## Point defects in crystals that contain arsenic: calculated maximum shift of a host atom, maximum gap near the Fermi level, outward shift of the neighbours and defect formation energy

The following table gives maximum shift of a host atom, maximum gap near the Fermi level, outward shift of the neighbours and defect formation energy for 13 point defects in crystals that contain arsenic. The values were obtained with PBEsol, as implemented in VASP 6.6.1.

| crystal | crystal structure | defect | max. shift of a host atom (Å) | max. gap near the Fermi level (eV) | mean outward shift of neighbours (Å) | defect formation energy (eV) |
|---|---|---|---|---|---|---|
| Al2AsP | P-4m2 | P vacancy, cell of 31 atoms | 0.24 | 0.9 | -0.2 | 4.2 |
| GaAl3As4 | Cm | Ga vacancy, cell of 31 atoms | 0.27 | 1.1 | -0.2 | 3.7 |
| Al3In2As5 | Imm2 | In vacancy, cell of 29 atoms | 0.49 | 0.5 | -0.4 | 3.4 |
| Ga4As3P | Cm | Ga vacancy (site 2 of 4), cell of 31 atoms | 0.24 | 0.5 | -0.2 | 3.1 |
| Al3SbAs2 | I-4m2 | Al-on-Sb antisite, cell of 30 atoms | 0.16 | 0.3 | -0.1 | 2.5 |
| Al3Ga2As2P3 | Cm | As-on-Ga antisite (next to 2 As and 2 P), cell of 30 atoms | 0.21 | 0.6 | 0.1 | 2.2 |
| Al3Ga2As5 | R3m | As-on-Ga antisite (site 2 of 2), cell of 30 atoms | 0.18 | 0.3 | 0.1 | 2.0 |
| Al3GaSbAs3 | R3m | As-on-Ga antisite, cell of 32 atoms | 0.18 | 0.3 | 0.1 | 1.6 |
| Al6SbAs3P2 | Cm | Sb-on-P antisite, cell of 36 atoms | 0.22 | 1.0 | 0.2 | 1.2 |
| Al4Sb3As | I-42m | Sb-on-As antisite, cell of 32 atoms | 0.15 | 1.0 | 0.1 | 0.6 |
| AlInAsP | Cm | In-on-Al antisite (next to 1 As and 3 P), cell of 36 atoms | 0.14 | 1.0 | 0.1 | 0.6 |
| Al4GaAs5 | I-4 | Ga-on-Al antisite, cell of 30 atoms | 0.00 | 1.3 | 0.0 | 0.3 |
| Ga2In2AsP3 | R3m | P-on-As antisite, cell of 32 atoms | 0.07 | 0.3 | -0.1 | -0.2 |

- Among these crystals, the defect formation energy is highest for the P vacancy in Al2AsP, at 4.2 eV, and lowest for the P-on-As antisite in Ga2In2AsP3, at -0.2 eV.
- Crystals with a larger maximum shift of a host atom mostly have a higher defect formation energy as well.
- The tendency fails for the Sb-on-P antisite in Al6SbAs3P2 and the Al-on-Sb antisite in Al3SbAs2. Although the Sb-on-P antisite in Al6SbAs3P2 has the larger maximum shift of a host atom, 0.22 Å against 0.16 Å, its defect formation energy of 1.2 eV is lower than the 2.5 eV of the Al-on-Sb antisite in Al3SbAs2.

Energies of the neutral defects are referenced to the pure elements, with which atoms are exchanged.